Crystals of space group P-6m2 that contain fluorine: band gap and formation energy

Below you will find 10 crystals of space group P-6m2 that contain fluorine, each with its band gap and formation energy as calculated in VASP with PBEsol.

```
crystal	band gap (eV)	formation energy (eV/atom)
Lu2Cl3F3	4.4	-2.7774
RbSrCO3F	4.2	-2.4928
KSrGeO3F	2.7	-2.2246
Ba2Hf2P3F3	0.0	-1.9393
MgZnPF	0.2	-1.3232
MgZnNF	0.0	-1.3126
ScNi2Se3F	0.0	-1.1518
HfGaP2F	0.0	-0.9787
HfGaAs2F	0.0	-0.8707
SnBiF	0.0	-0.7974
```

As a rough guide, the crystals whose band gap is larger are mostly the ones whose formation energy is lower. Compare MgZnPF with Ba2Hf2P3F3: the band gap is 0.2 eV for MgZnPF and 0.0 eV for Ba2Hf2P3F3, so MgZnPF has the larger band gap. Even so, its formation energy of -1.3232 eV/atom is higher than the -1.9393 eV/atom of Ba2Hf2P3F3. The formation energy is highest for SnBiF (-0.7974 eV/atom) and lowest for Lu2Cl3F3 (-2.7774 eV/atom).